### The outward shift of the neighbours, maximum shift of a host atom and defect formation energy of silicon vacancies in crystals that contain silicon from calculation

We calculated the outward shift of the neighbours, maximum shift of a host atom and defect formation energy of 14 silicon vacancies in crystals that contain silicon with MACE-MPA-0 in MACE 0.3.16. The table collects the results.

```json
[
  {"crystal": "WSiGe", "crystal structure": "I4mm", "defect": "Si vacancy, cell of 26 atoms", "mean outward shift of neighbours (Å)": -0.026, "max. shift of a host atom (Å)": 0.229, "defect formation energy (eV)": 1.27},
  {"crystal": "SiGe2", "crystal structure": "P3m1", "defect": "Si vacancy (site 1 of 2), cell of 23 atoms", "mean outward shift of neighbours (Å)": -0.265, "max. shift of a host atom (Å)": 0.508, "defect formation energy (eV)": 1.95},
  {"crystal": "SiGe", "crystal structure": "Cm", "defect": "Si vacancy (site 3 of 5), cell of 29 atoms", "mean outward shift of neighbours (Å)": -0.293, "max. shift of a host atom (Å)": 0.487, "defect formation energy (eV)": 2.12},
  {"crystal": "SrCaSi", "crystal structure": "Pnma", "defect": "Si vacancy, cell of 23 atoms", "mean outward shift of neighbours (Å)": 0.057, "max. shift of a host atom (Å)": 0.172, "defect formation energy (eV)": 2.22},
  {"crystal": "Si5Ge3", "crystal structure": "Cm", "defect": "Si vacancy (site 5 of 5), cell of 31 atoms", "mean outward shift of neighbours (Å)": -0.206, "max. shift of a host atom (Å)": 0.292, "defect formation energy (eV)": 2.41},
  {"crystal": "CoMoSi", "crystal structure": "half-Heusler", "defect": "Si vacancy, cell of 23 atoms", "mean outward shift of neighbours (Å)": 0.029, "max. shift of a host atom (Å)": 0.029, "defect formation energy (eV)": 3.19},
  {"crystal": "Ta5Si3", "crystal structure": "I4/mcm", "defect": "Si vacancy (10-fold site), cell of 31 atoms", "mean outward shift of neighbours (Å)": -0.004, "max. shift of a host atom (Å)": 0.029, "defect formation energy (eV)": 4.23},
  {"crystal": "TiSiC2", "crystal structure": "Cm", "defect": "Si vacancy (site 4 of 5), cell of 39 atoms", "mean outward shift of neighbours (Å)": 0.735, "max. shift of a host atom (Å)": 1.588, "defect formation energy (eV)": 4.24},
  {"crystal": "Ti2Si3C5", "crystal structure": "P3m1", "defect": "Si vacancy (site 1 of 3), cell of 29 atoms", "mean outward shift of neighbours (Å)": 0.420, "max. shift of a host atom (Å)": 0.454, "defect formation energy (eV)": 5.55},
  {"crystal": "SiO2", "crystal structure": "P6_322", "defect": "Si vacancy, cell of 35 atoms", "mean outward shift of neighbours (Å)": 0.005, "max. shift of a host atom (Å)": 0.216, "defect formation energy (eV)": 7.14},
  {"crystal": "Si5SnN8", "crystal structure": "Pm", "defect": "Si vacancy (site 2 of 5), cell of 27 atoms", "mean outward shift of neighbours (Å)": -0.059, "max. shift of a host atom (Å)": 1.535, "defect formation energy (eV)": 7.33},
  {"crystal": "Si2GeSnO8", "crystal structure": "Cmm2", "defect": "Si vacancy (site 1 of 2), cell of 23 atoms", "mean outward shift of neighbours (Å)": 0.100, "max. shift of a host atom (Å)": 0.165, "defect formation energy (eV)": 12.61},
  {"crystal": "Zr3SiO8", "crystal structure": "P-43m", "defect": "Si vacancy, cell of 47 atoms", "mean outward shift of neighbours (Å)": 0.256, "max. shift of a host atom (Å)": 0.256, "defect formation energy (eV)": 14.13},
  {"crystal": "TiSiO4", "crystal structure": "P-6m2", "defect": "Si vacancy, cell of 35 atoms", "mean outward shift of neighbours (Å)": -0.090, "max. shift of a host atom (Å)": 0.284, "defect formation energy (eV)": 15.66}
]
```

The data show no clear connection between the maximum shift of a host atom and the outward shift of the neighbours.

Energies are reported for neutral defects, taking the pure elements as the source and sink of atoms.